Calculated gap between filled and empty levels and substitution energy of cobalt-doped crystals

Here we summarize HSE06 calculations in the unnamed code of the gap between filled and empty levels and substitution energy for 9 cobalt-doped crystals.

\begin{tabular}{lrrrr}
\hline
crystal & crystal structure & defect & gap between filled and empty levels (eV) & substitution energy (eV) \\
\hline
AlAgO2 & P6\_3/mmc & Co-doped, cell of 32 atoms & 2.8 & 4.263 \\
MgAl2O4 & Cmcm & Co-doped, cell of 70 atoms & 3.2 & 4.785 \\
SiN2 & Pa-3 & Co-doped, cell of 48 atoms & 2.0 & 3.277 \\
Si & Cmcm & Co-doped, cell of 60 atoms & 0.5 & 2.105 \\
ZnAl2O4 & spinel & Co-doped, cell of 28 atoms & 4.9 & 0.027 \\
ZnS & R3m & Co-doped, cell of 30 atoms & 3.2 & 0.085 \\
Ge & P4\_32\_12 & Co-doped, cell of 48 atoms & 0.0 & 2.529 \\
AlCuO2 & P6\_3/mmc & Co-doped, cell of 32 atoms & 2.8 & 4.242 \\
LaAlO3 & R-3c & Co-doped, cell of 40 atoms & 3.0 & 5.080 \\
\hline
\end{tabular}

In this table there is no clear relation between the gap between filled and empty levels and the substitution energy. The substitution energy is highest for Co-doped LaAlO3, with 5.080 eV, and lowest for Co-doped ZnAl2O4, with 0.027 eV. Crystals that contain oxygen, 5 in this table, average 3.679 eV in substitution energy, while the others average 1.999 eV. For the defect energies, the defects are neutral and atoms are exchanged with the pure elements.